We calculated the band gaps of 12 crystals that contain oxygen. The method was mBJ, and the runs were done in VASP. The geometries were fixed in advance. They had been relaxed with PBE. One column is different. The mean atomic mass comes from the formula, not from the calculations.

| crystal | structure | band gap (eV) | mean atomic mass (u) |
|---|---|---|---|
| AlBO3 | R-3c | 7.92 | 17.2 |
| Ba2HfTiO6 | Fm-3m | 3.36 | 59.7 |
| SnSiO4 | P-42_1m | 3.18 | 35.1 |
| YTaPb2O6 | P4/mmm | 2.89 | 78.0 |
| TiO2 | rutile | 2.66 | 26.6 |
| Sc2TaNbO8 | P2 | 4.35 | 41.0 |
| Mn2O3 | Ia-3 | 1.52 | 31.6 |
| KScTi2O6 | Pmm2 | 3.99 | 27.6 |
| MgO | wurtzite | 5.59 | 20.2 |
| Zr2TiGeO8 | Pmmm | 2.83 | 35.9 |
| SiGeSn2O8 | P1 | 4.59 | 38.8 |
| Ba2ZrTiO6 | Amm2 | 3.64 | 51.0 |

Put the mean atomic mass next to the band gap. No clear pattern shows up in this set. In the table, AlBO3 has the largest band gap. That value is 7.92 eV. At the other end sits Mn2O3, with 1.52 eV.